The table below lists the defect formation energy, density of states near the Fermi level and outward shift of the neighbours I have calculated so far for 13 point defects in crystals that contain palladium, using PBEsol in VASP.

| crystal | crystal structure | defect | defect formation energy (eV) | DOS within 0.4 eV of the Fermi level (states/eV per atom) | mean outward shift of neighbours (Å) |
|---|---|---|---|---|---|
| Ni2Pd | P-3m1 | Ni vacancy, cell of 26 atoms | 1.585 | 1.50 | 0.0 |
| ZnPd6Pb | P4/mmm | Zn-on-Pd antisite (site 2 of 2), cell of 32 atoms | -0.805 | 0.70 | 0.0 |
| NbPd3 | I4/mmm | Nb vacancy, cell of 35 atoms | 3.071 | 0.57 | 0.0 |
| Y2Pd2Pb | P4/mbm | Pd-on-Pb antisite, cell of 30 atoms | 0.330 | 0.55 | -0.1 |
| Pd2TeSe3 | Pc | Se-on-Pd antisite (next to 4 Se and 2 Te), cell of 24 atoms | 2.124 | 0.54 | 0.1 |
| ZrTiPd2Si4 | Pm | Si vacancy (site 2 of 4), cell of 31 atoms | 0.965 | 0.51 | -0.1 |
| PdSbSe | P2_13 | Sb vacancy, cell of 23 atoms | 1.992 | 0.46 | 0.0 |
| La2CuPdSb4 | P-4m2 | La-on-Pd antisite, cell of 32 atoms | 1.365 | 0.41 | 0.3 |
| NiPdGe | P4/nmm | Ge vacancy, cell of 23 atoms | 2.738 | 0.41 | -0.1 |
| Mg3Cu8Pd | P-4m2 | Mg vacancy (next to 12 Cu, 2 Mg and 2 Pd), cell of 23 atoms | 2.326 | 0.35 | 0.0 |
| Al3Pd5 | Pbam | Al-on-Pd antisite (next to 6 Al and 7 Pd), cell of 32 atoms | -0.328 | 0.34 | 0.0 |
| PdPt7Si7Ge | Pm | Ge-on-Pt antisite (site 3 of 5), cell of 32 atoms | 3.072 | 0.29 | 0.1 |
| Ga7Pd3 | Im-3m | Ga-on-Pd antisite, cell of 40 atoms | 0.165 | 0.21 | 0.1 |

Knowing the outward shift of the neighbours of a crystal here tells me little about its defect formation energy.